## Table of band gaps for crystals of space group P3m1

The 21 crystals of space group P3m1 in the table are listed with their band gaps. These were obtained from calculations with HSE06@PBE in GPAW 26.7.0. The crystal structures had been relaxed with PBE beforehand. The mean atomic mass is not a calculated result. It follows from the formula.

```
crystal	mean atomic mass (u)	band gap (eV)
AlGaBAs3	55.38	0.84
Si4PbC5	37.96	0.86
ZnCd3Te2Se2	101.97	0.92
Zn3TeSeS	72.46	1.12
B2PN	16.65	1.26
Cd5PbSe6	103.59	1.38
MgZnCd4O6	52.94	1.41
Ga3InP4	55.99	1.55
AlGa5In2N8	44.83	1.56
Zn5CdO6	44.61	1.72
MgCd2Se3	81.01	1.73
Ga3AsP2	57.67	1.75
Al5In2BN8	30.46	2.06
KLiS2	27.54	2.20
Zn2CdS3	56.56	2.37
MgGeO2	32.23	2.53
YAlBN3	28.12	2.63
Mg4Te3Se	69.87	2.70
CaZn2O3	36.47	2.75
In2Ag4BrCl5	76.52	2.90
La2LuAlO6	57.58	3.96
```

Highest value of band gap: La2LuAlO6, 3.96 eV. Lowest value: AlGaBAs3, 0.84 eV. No clear connection between the band gap and the mean atomic mass can be seen here.